This table gathers calculated values of ionisation energy, electron affinity and minimum direct gap for 9 films with (11-20) faces that contain bromine. The calculations used PBE and were run in CP2K. We used structures previously relaxed at the PBEsol level.

```
crystal            crystal structure                    film  ionisation energy (eV)  electron affinity (eV)  minimum direct gap (eV)
Li2BrCl(11-20)                  P3m1                   8.0 Å                   7.413                     2.1                      5.3
CsRb2K3Br6(11-20)                  –  7 Å, Rb at the surface                   5.579                     1.8                      3.8
GaAgBrN(11-20)                   R3m                  10.0 Å                   6.218                     5.5                      0.7
Na4TlBrCl4(11-20)               R-3m                   4.1 Å                   6.318                     2.1                      4.2
CsK3Tl2Br6(11-20)                  –  7 Å, Tl at the surface                   5.681                     2.3                      3.4
CsKBr2(11-20)                      –  7 Å, Cs at the surface                   5.374                     1.6                      3.8
Cs2NaBr3(11-20)                P-3m1                   4.7 Å                   5.623                     1.5                      4.1
CsK3Na2Br6(11-20)                  –  7 Å, Na at the surface                   5.986                     2.2                      3.8
Cd2AsBr(11-20)                  P3m1                   4.2 Å                   5.283                     4.1                      1.5
```

At the two ends of the minimum direct gap range sit Li2BrCl(11-20), with 5.3 eV, and GaAgBrN(11-20), with 0.7 eV. The electron affinity and the minimum direct gap broadly move in opposite directions: where the electron affinity is larger, the minimum direct gap is mostly smaller. An exception appears for Li2BrCl(11-20) and CsKBr2(11-20), where Li2BrCl(11-20) has the larger electron affinity (2.1 eV against 1.6 eV) but a larger minimum direct gap (5.3 eV against 3.8 eV).